Calculations with r2SCAN, performed in VASP 6.6.1, provide the mean nearest-neighbour distance, effective hole mass and formation energy of 13 crystals that contain silver, which are shown in the table. The mean atomic mass needs no calculation, since it is determined by the formula of each crystal.

| crystal | structure | mean nearest-neighbour distance (Å) | hole mass (mₑ) | mean atomic mass (u) | formation energy (eV/atom) |
|---|---|---|---|---|---|
| Cs2AgAuBr6 | I4/mmm | 2.7724 | 0.31 | 105 | -1.200 |
| NaIn2AgSe4 | I-4 | 2.6367 | 0.41 | 85 | -0.759 |
| AgBr | rock salt | 2.8916 | 0.57 | 94 | -0.542 |
| YAgTeS | Pmm2 | 2.6702 | 0.65 | 89 | -1.253 |
| BaCuAgO2 | C2/c | 2.0324 | 0.95 | 68 | -1.430 |
| Li2AgPSe4 | I-42m | 2.3520 | 0.96 | 59 | -0.661 |
| Ag3PS4 | Pmn2_1 | 2.2285 | 0.97 | 60 | -0.279 |
| Ba2Cu3AgO4 | C2/m | 2.0030 | 1.05 | 64 | -1.475 |
| CdAg2HgAs2S6 | P1 | 2.3491 | 1.07 | 73 | -0.288 |
| Sc3AgAs2Te2 | P-4m2 | 2.6970 | 1.36 | 81 | -0.958 |
| YTi2AgO6 | I-42m | 2.0492 | 1.85 | 39 | -2.988 |
| K4Ag2AsP | C2/m | 2.9258 | 1.85 | 60 | -0.474 |
| Ag2WO4 | spinel | 1.9909 | 2.44 | 66 | -1.392 |

The effective hole mass and the mean atomic mass tend to move in opposite directions: most crystals with a larger effective hole mass have a lower mean atomic mass. Not every pair follows this rule. With 1.36 mₑ against 0.96 mₑ, Sc3AgAs2Te2 has a larger effective hole mass than Li2AgPSe4, but its mean atomic mass is higher: 81 u compared with 59 u.

The same kind of departure appears when Ag2WO4 is compared with Ag3PS4. At 2.44 mₑ, the effective hole mass of Ag2WO4 is larger than that of Ag3PS4, which is 0.97 mₑ, but the mean atomic mass of Ag2WO4, at 66 u, is higher than the value of 60 u for Ag3PS4. The mean effective hole mass is 1.57 mₑ among the 4 crystals that contain oxygen and 0.91 mₑ among those that do not.